The following 12 crystals that contain tungsten were calculated with HSE06 in the unnamed plane-wave code. The table gives their Debye temperature and Poisson's ratio.

```
crystal   structure  elastic Debye temperature (K)  Poisson's ratio
MgWN2      P6_3/mmc                            717            0.195
TaWMo2N4       Amm2                            617            0.277
Al10WMo        P312                            617            0.181
W2Si3Ge        Amm2                            598            0.160
WSiGe          I4mm                            561            0.162
TaAl10W        P312                            554            0.190
TaW2N3          R32                            552            0.279
Rh2WMo       P4/mmm                            481            0.268
InWO4          Cmmm                            480            0.318
NbWMo2       P4/mmm                            419            0.305
AlCu2W       P4/mmm                            414            0.284
LaWO4          Cmmm                            378            0.356
```

Across the table, LaWO4 is at the top end of the Poisson's ratio range with 0.356, and W2Si3Ge is at the bottom end with 0.160. Ranked by Debye temperature, the crystals largely fall in the reverse order in Poisson's ratio, but the match is not exact.

The tendency does not hold for MgWN2 and W2Si3Ge. Although MgWN2 has a higher Debye temperature (717 K against 598 K), its Poisson's ratio is higher (0.195 against 0.160). The tendency also fails for TaWMo2N4 relative to TaAl10W. The Debye temperature of TaWMo2N4 is higher (617 K compared with 554 K), whereas its Poisson's ratio is higher, with 0.277 compared with 0.190.